### Table of density of states near the Fermi level and work function for single layers

The table below lists the density of states near the Fermi level and work function of 8 single layers, which we calculate with PBE in GPAW 26.7.0. The crystal structures used here are relaxed beforehand with PBEsol.

```
crystal    DOS within 0.2 eV of the Fermi level (states/eV per atom)  work function (eV)
WMo3S12                                                          0.3                 5.3
TaCrSe4                                                          0.4                 5.0
NbPtSe2S2                                                        0.5                 5.0
CdCuAsBr                                                         0.2                 4.9
Ga2Te2Se                                                         0.4                 4.8
NbWTe4                                                           0.6                 4.8
MnFeTe2                                                          0.6                 4.3
Re2WS6                                                           0.8                 4.2
```

The work function ranges from 4.2 eV for Re2WS6 to 5.3 eV for WMo3S12. Most crystals that have a higher density of states near the Fermi level show a smaller work function. One departure is seen for TaCrSe4, whose density of states near the Fermi level of 0.4 states/eV per atom is higher than the 0.2 states/eV per atom of CdCuAsBr, while its work function of 5.0 eV is larger than the 4.9 eV of CdCuAsBr.